We calculated minimum direct gap and ionisation energy for 11 films that contain arsenic. The method was PBEsol+D3(BJ) and the program was SIESTA. The results are collected in the table below. The atomic positions and cell shapes had already been relaxed with PBEsol. The present calculations start from those structures.

| crystal | crystal structure | film | minimum direct gap (eV) | ionisation energy (eV) |
|---|---|---|---|---|
| In5Sb3AsP(11-20) | R3m | 6.7 Å | 0.536 | 4.7 |
| K4ZnAs2(11-20) | R-3m | 5.7 Å | 0.947 | 1.6 |
| AlIn4As5(11-20) | R3m | 8.5 Å | 1.144 | 5.0 |
| In5As2P3(11-20) | R3m | 8.4 Å | 1.234 | 5.1 |
| Ga3As2P(100) | Pmn2_1 | 7.9 Å | 1.280 | 5.0 |
| Al2GaIn2As5(11-20) | R3m | 8.3 Å | 1.397 | 5.1 |
| KSr2AsI2(11-20) | P-6m2 | 4.5 Å | 1.584 | 3.1 |
| Al2B2SbAs3(010) | Cm | 3.7 Å | 1.591 | 5.2 |
| Al3GaInAs5(100) | Imm2 | 4.1 Å | 1.654 | 5.2 |
| Ga2AsP(11-20) | R3m | 7.8 Å | 1.656 | 5.1 |
| Al3SbAs2(100) | Imm2 | 4.1 Å | 1.857 | 5.3 |

Of all the crystals here, Al3SbAs2(100) has the largest minimum direct gap, with 1.857 eV. The smallest minimum direct gap is found for In5Sb3AsP(11-20), with 0.536 eV. The minimum direct gap and the ionisation energy tend to move together. A crystal with a larger minimum direct gap usually has a higher ionisation energy as well. Not every pair fits. Compare KSr2AsI2(11-20) (minimum direct gap 1.584 eV, ionisation energy 3.1 eV) with In5As2P3(11-20) (minimum direct gap 1.234 eV, ionisation energy 5.1 eV). The minimum direct gap is larger for KSr2AsI2(11-20), and yet the ionisation energy is lower. A useful pair is KSr2AsI2(11-20) and Al2B2SbAs3(010). Their minimum direct gap is almost equal (1.584 eV and 1.591 eV), but the ionisation energy is 3.1 eV for KSr2AsI2(11-20) and 5.2 eV for Al2B2SbAs3(010).